## Calculated minimum optical phonon frequency, effective electron mass and minimum direct gap of crystals of four elements

This table collects the minimum optical phonon frequency, effective electron mass and minimum direct gap of 15 crystals of four elements. The values come from PBEsol calculations carried out in the unnamed plane-wave code.

```
crystal               min. optical phonon at Γ (cm⁻¹)  electron mass (mₑ)  minimum direct gap (eV)
AlAuSeS (I2_12_12_1)                              -38                 0.1                    0.618
MgCd3Se2S2 (P3m1)                                  29                 0.1                    0.846
Y2GaInN4 (R3m)                                     21                 0.3                    1.175
ZnPbSeS (R3m)                                      27                 0.5                    1.440
LaScIn2O6 (P-6m2)                                -257                 0.3                    1.486
NaLiCu2S2 (Immm)                                  -26                 0.4                    1.590
KNa2LiO2 (I4mm)                                    51                 0.4                    1.887
Sc2Ga2InN5 (C2/m)                                  82                 0.5                    2.001
Ba2Ti3PbO9 (P-3m1)                               -166                 0.6                    2.093
KNaNb2O6 (R3m)                                    -31                 0.7                    2.216
KLiTa2O6 (R32)                                   -155                 0.5                    2.580
TiSnPb2O6 (R3m)                                   -98                 0.8                    2.668
ScInC3N6 (R3c)                                     64                 1.0                    2.699
AlGa2InO6 (R3)                                    148                 0.2                    2.731
Mg2HfSiO6 (R3)                                    182                 0.6                    4.947
```

ScInC3N6 and AlGa2InO6 are close in minimum direct gap, at 2.699 eV and 2.731 eV, yet well apart in effective electron mass, at 1.0 mₑ and 0.2 mₑ. A larger minimum direct gap generally goes with a larger effective electron mass.

The trend does not hold for AlGa2InO6 against ZnPbSeS. Although AlGa2InO6 has a larger minimum direct gap, 2.731 eV compared with 1.440 eV, its effective electron mass of 0.2 mₑ is smaller than the 0.5 mₑ of ZnPbSeS. Averaged over the 3 crystals that contain selenium, the effective electron mass is 0.2 mₑ. The remaining crystals average 0.5 mₑ. The phonon frequencies in this table follow the usual convention, with imaginary frequencies shown as negative numbers. Where these occur, the structure is unstable in its present form. These calculations leave open whether every crystal listed can be made. Some are known only on paper.